Net spin moments per atom of crystals that contain manganese, computed values

Listed here are 7 crystals that contain manganese together with their net spin moments per atom, which were computed with PBEsol using Quantum ESPRESSO. The mean atomic mass is fixed by the formula of each crystal and is therefore not a calculated quantity.

```
crystal      structure  mean atomic mass (u)  net moment per atom (μB)
Mn2TeSe          P-4m2                    79                       2.4
Mn3TeO6            R-3                    39                       1.5
MnNiO2          P4/mmm                    36                       1.4
Mn3In2Co3N2       Pmmm                    60                       0.6
MnSi             P2_13                    42                       0.5
Li2MnFeO4           P2                    24                       0.0
BaMn2Sn2        I4/mmm                    97                       0.0
```

No evident connection between the mean atomic mass and the net spin moment per atom emerges from these data.